Calculated shear modulus, volume per atom and elastic constant C44 of crystals of space group F-43m

For 18 crystals of space group F-43m, the shear modulus, volume per atom and elastic constant C44 were calculated with PBE in the unnamed code and are given in the table.

```
crystal     shear modulus (GPa)  volume per atom (Å³)  C44 (GPa)
MnAlCoSi                    113                 11.20        122
Mn2CoSi                     102                 11.08        152
BaSrHfTiO6                   98                 13.55         93
BaNaTiBiO6                   66                 13.67         52
Ti2CoSi                      58                 13.64         58
CoW2Si                       56                 13.93         73
AlNiCu2                      36                 12.09        110
Li2GaPt                      32                 13.98         61
MgHfTlAg                     31                 21.00         40
MgTiTlAg                     31                 19.67         46
Li2PtSb                      29                 16.08         57
MgZrTlAg                     29                 21.20         40
Li2InPt                      21                 16.25         43
GdCdHgPt                     16                 21.82         19
CsLiWO4                      12                 22.34         19
CsLiMoO4                     12                 22.10         18
Li2CdPt                      12                 16.24         34
Na2CdPb                      10                 26.43         17
```

Of all entries, Na2CdPb has the largest volume per atom (26.43 Å³) and Mn2CoSi the smallest volume per atom (11.08 Å³). A higher elastic constant C44 mostly goes with a smaller volume per atom in this table. CoW2Si has a higher elastic constant C44 than Ti2CoSi, 73 GPa against 58 GPa. Its volume per atom is nevertheless larger, 13.93 Å³ against 13.64 Å³. The 4 crystals that contain silicon have a mean volume per atom of 12.46 Å³. The others have a mean volume per atom of 18.32 Å³. Along the series MgTiTlAg 19.67 Å³, MgZrTlAg 21.20 Å³, MgHfTlAg 21.00 Å³, the steps down the group change the volume per atom in both directions. Volumes from PBE are usually slightly larger than measured volumes. Densities from PBE are correspondingly slightly too low. These results do not establish that every crystal listed can be synthesised. Some of the crystals are known only from calculations.